The Fermi velocity and density of states near the Fermi level in the following table are calculated values. They were obtained with LDA in GPAW for 6 crystals that contain hydrogen. For the structure relaxation, r2SCAN was used, which is not the method behind the values shown here. Keep in mind that the mean atomic mass is given by the formula. It is not an output of the calculations.

<table>
<tr><th>crystal</th><th>mean atomic mass (u)</th><th>mean Fermi velocity (×10⁵ m/s)</th><th>DOS within 0.2 eV of the Fermi level (states/eV per atom)</th></tr>
<tr><td>NbH (I4/mmm)</td><td>47</td><td>4.8</td><td>0.54</td></tr>
<tr><td>ZnAgH2 (P4/mmm)</td><td>44</td><td>11.3</td><td>0.17</td></tr>
<tr><td>V2H (C222)</td><td>34</td><td>3.4</td><td>0.68</td></tr>
<tr><td>ZnCuH2 (P4/mmm)</td><td>33</td><td>9.3</td><td>0.24</td></tr>
<tr><td>LiZnH2 (P4/mmm)</td><td>19</td><td>9.2</td><td>0.16</td></tr>
<tr><td>ScH2 (fluorite)</td><td>16</td><td>5.4</td><td>0.25</td></tr>
</table>

With 0.68 states/eV per atom, the density of states near the Fermi level of V2H is the highest in this table. The density of states near the Fermi level of LiZnH2, 0.16 states/eV per atom, is the lowest. If you compare the Fermi velocity and the density of states near the Fermi level column, you will see that a higher Fermi velocity mostly goes with a lower density of states near the Fermi level. One exception is ZnAgH2, whose Fermi velocity of 11.3 ×10⁵ m/s is higher than the 9.2 ×10⁵ m/s of LiZnH2, whilst its density of states near the Fermi level, 0.17 states/eV per atom, is higher than 0.16 states/eV per atom. Among the crystals in the table, 3 contain zinc. Their mean density of states near the Fermi level is 0.19 states/eV per atom, compared with 0.49 states/eV per atom for all others.